For 11 crystals of space group I-4m2, I computed the minimum direct gaps with GPAW 26.7.0 at the PBE0@PBE level, and the results are collected in the following table. The crystal structures were relaxed beforehand with a different method, PBEsol. The mean atomic mass follows directly from the formula and does not depend on the calculations.

```
crystal    minimum direct gap (eV)  mean atomic mass (u)
ZnCd2Te3                      2.32                   112
Y2TeSe2                       2.28                    93
ZnCd2Se3                      2.33                    88
Si3GeSn2                      1.37                    66
ZnCd2S3                       3.04                    64
Ga2InP3                       2.63                    58
YTaO4                         5.58                    56
Hf2SiSnO8                     6.12                    53
Si2PbC3                       2.59                    50
LuTaSi2O8                     6.54                    45
KLiZnS2                       4.47                    35
```

Of the crystals in the table, LuTaSi2O8 has the largest minimum direct gap (6.54 eV) and Si3GeSn2 the smallest (1.37 eV). As a tendency, the minimum direct gap and the mean atomic mass run in opposite directions: the crystals whose minimum direct gap is larger mostly have a mean atomic mass that is lower.

Compared with Si3GeSn2, ZnCd2Te3 has a larger minimum direct gap, 2.32 eV against 1.37 eV. Its mean atomic mass, however, is higher: 112 u for ZnCd2Te3 and 66 u for Si3GeSn2. Crystals that contain oxygen, of which there are 3, average 6.08 eV in minimum direct gap, while the others average 2.63 eV. For ZnCd2S3 3.04 eV, ZnCd2Se3 2.33 eV, ZnCd2Te3 2.32 eV, which varies only one element down a group of the periodic table, the minimum direct gap falls from each member to the next. Such calculations cannot establish that all of these crystals can be made. Some of them have only been described on paper.